Table of band gap and surface energy for films that contain oxygen

The table below lists the band gap and surface energy of 10 films that contain oxygen. All values were calculated with PBEsol in GPAW.

| crystal | crystal structure | film | band gap (eV) | surface energy (J/m²) |
|---|---|---|---|---|
| Na2O(111) | antifluorite | 19.2 Å | 1.71 | 0.4 |
| TiVO4(010) | Cmmm | 9.8 Å | 0.00 | 0.5 |
| HfTiO4(010) | P2_1/m | 7.7 Å | 3.86 | 0.6 |
| AgO(001) | I4_1/a | 4.6 Å | 0.00 | 1.0 |
| KY2AgO4(010) | C2/m | 8.6 Å | 2.49 | 1.0 |
| ZrO2(001) | Pnma | 12.9 Å | 3.31 | 1.2 |
| MgZnO2(11-20) | R3m | 4.9 Å | 2.08 | 1.3 |
| IrO2(001) | I4_1/amd | 4.8 Å | 0.00 | 1.5 |
| Ge2N2O(010) | Cc | 10.8 Å | 1.94 | 1.5 |
| TaBO4(110) | I4_1/amd | 13.2 Å | 3.33 | 1.7 |

For these crystals the band gap and the surface energy appear unrelated, at least in any way that is clear from the table. The highest surface energy in the table belongs to TaBO4(110) (1.7 J/m²). The lowest surface energy belongs to Na2O(111) (0.4 J/m²).